# Table of band gaps for crystals that contain oxygen

FLEUR calculations with PW91 gave the band gaps of the 21 crystals that contain oxygen in the table. Structures were relaxed beforehand with PBE. Unlike the other columns, the mean atomic mass is fixed by the formula alone. Band gaps calculated with PW91 are usually smaller than measured ones.

```
crystal,structure,band gap (eV),mean atomic mass (u)
Lu2O3,P-3m1,3.90,79.59
RuBiO3,cubic perovskite,0.00,71.61
BaHf2SnO6,P4/mmm,3.14,70.90
HfO2,Pca2_1,4.39,70.16
LaAgO2,P6_3/mmc,2.89,69.69
NbPbO3,cubic perovskite,0.00,69.62
PtRhO4,Cmmm,0.00,60.33
Cd2SnO4,Pbam,0.39,58.22
YAgO2,P6_3/mmc,2.51,57.19
GaAgO2,P6_3/mmc,0.58,52.40
La2YScO6,P3m1,3.26,50.77
LaAl2BiO6,P-3m1,2.26,49.78
TiWO4,Cmmm,0.00,49.28
TiWO4,I-4m2,0.00,49.28
GeSn3O8,R-3,0.56,46.40
ScAgO2,P6_3/mmc,2.18,46.21
InHO,Fddd,1.99,43.94
LuYAl2O6,R32,5.30,41.38
NiO,R-3m,0.95,37.35
Ca3Cu2Cl2O4,I4/mmm,0.00,34.75
TiNbO4,I-4m2,0.00,34.13
```

A plot of band gap against mean atomic mass for these crystals would show scatter rather than a trend. The series ScAgO2 2.18 eV, YAgO2 2.51 eV, LaAgO2 2.89 eV shows the band gap increasing steadily as the changing element moves down its group. Crystals that contain yttrium (3 in the table) average 3.69 eV in band gap, while the others average 1.29 eV.